We calculated the net spin moment per atom and formation energy of 6 crystals that contain iron with PBE, running VASP 6.6.1, and the values are set out in the table below.

```
crystal      structure  net moment per atom (μB)  formation energy (eV/atom)
YFeB4             Pbam                     0.000                      −0.618
Fe2RuBiO6           R3                     0.100                      −1.062
Ba2Ca3Al8Fe        R3m                     0.157                      −0.184
V2FeC2            Pnnm                     0.193                      −0.114
Fe4PdRu           Cmmm                     1.881                       0.112
Fe4Co             R-3m                     2.360                      −0.033
```

Crystals with a larger net spin moment per atom tended to have a higher formation energy as well. This did not hold for Fe2RuBiO6 and YFeB4. The net spin moment per atom of Fe2RuBiO6 was larger (0.100 μB against 0.000 μB), while its formation energy was lower (−1.062 eV/atom against −0.618 eV/atom). The net spin moment per atom ranged from 0.000 μB for YFeB4 to 2.360 μB for Fe4Co.